# Computed density of states near the Fermi level, maximum atomic spin moment and degree of spin polarisation near the Fermi level for a set of crystals of space group P4/mmm

The following table holds the density of states near the Fermi level, maximum atomic spin moment and degree of spin polarisation near the Fermi level of 6 crystals of space group P4/mmm. The values come from calculations in the unnamed plane-wave code with HSE06. All calculations start from structures relaxed earlier with r2SCAN. The column of mean atomic mass is derived from the formula alone.

```
crystal    DOS within 0.2 eV of the Fermi level (states/eV per atom)  mean atomic mass (u)  max. spin moment of an atom (μB)  degree of spin polarisation (%)
MgTiPt2                                                        0.309                   116                              0.64                             11.1
TiAlAg2                                                        0.425                    73                              1.19                              2.8
ZrNbV2N4                                                       0.298                    43                              1.87                             31.8
FeNiPt2                                                        0.260                   126                              3.74                             38.5
SrYFe2O5                                                       0.021                    41                              3.92                            100.0
SrLaFe2O5                                                      0.064                    46                              3.94                            100.0
```

Across the table, the maximum atomic spin moment mostly increases with the degree of spin polarisation near the Fermi level. The tendency does not hold for MgTiPt2 compared with TiAlAg2. Although the degree of spin polarisation near the Fermi level of MgTiPt2 is higher, at 11.1 % against 2.8 %, its maximum atomic spin moment of 0.64 μB is smaller than the 1.19 μB of TiAlAg2. The maximum atomic spin moment ranges from 0.64 μB for MgTiPt2 to 3.94 μB for SrLaFe2O5.